We calculated the shear modulus, longitudinal speed of sound, formation energy and volume per atom of 11 crystals of space group Fm-3m. The method was PET-MAD-S 1.6, and the program was UPET. The results are in the table.

<table>
<tr><th>crystal</th><th>shear modulus (GPa)</th><th>longitudinal speed of sound (km/s)</th><th>formation energy (eV/atom)</th><th>volume per atom (Å³)</th></tr>
<tr><td>K2MgZnF6</td><td>45</td><td>6.26</td><td>−3.23</td><td>12.9</td></tr>
<tr><td>Y6GaInC2</td><td>64</td><td>5.71</td><td>−0.68</td><td>23.2</td></tr>
<tr><td>CsKMg2F6</td><td>47</td><td>5.70</td><td>−3.52</td><td>13.8</td></tr>
<tr><td>Ca3Al</td><td>14</td><td>4.94</td><td>−0.07</td><td>31.1</td></tr>
<tr><td>Cs2MgZnF6</td><td>36</td><td>4.81</td><td>−3.12</td><td>14.8</td></tr>
<tr><td>Cs2CdPbF6</td><td>22</td><td>3.72</td><td>−2.74</td><td>20.0</td></tr>
<tr><td>Cs2CdPbCl6</td><td>12</td><td>3.31</td><td>−1.80</td><td>32.6</td></tr>
<tr><td>Cs2CdPbBr6</td><td>10</td><td>2.84</td><td>−1.60</td><td>37.7</td></tr>
<tr><td>Au7Sn</td><td>14</td><td>2.79</td><td>0.02</td><td>18.4</td></tr>
<tr><td>Cs2CdPbI6</td><td>8</td><td>2.42</td><td>−1.30</td><td>46.4</td></tr>
<tr><td>Cs2SeBrF6</td><td>4</td><td>2.37</td><td>−2.07</td><td>22.6</td></tr>
</table>

Y6GaInC2 had the highest shear modulus in the table, 64 GPa. Cs2SeBrF6 had the lowest, 4 GPa. We saw a tendency in the table. Where the shear modulus was higher, the longitudinal speed of sound was mostly higher too.

An exception appeared with Cs2CdPbF6. Its shear modulus of 22 GPa exceeded the 14 GPa of Ca3Al. Its longitudinal speed of sound of 3.72 km/s was nonetheless lower than that of Ca3Al, which was 4.94 km/s. The mean shear modulus was 43 GPa for the 3 crystals that contain magnesium. It was 18 GPa for all other crystals.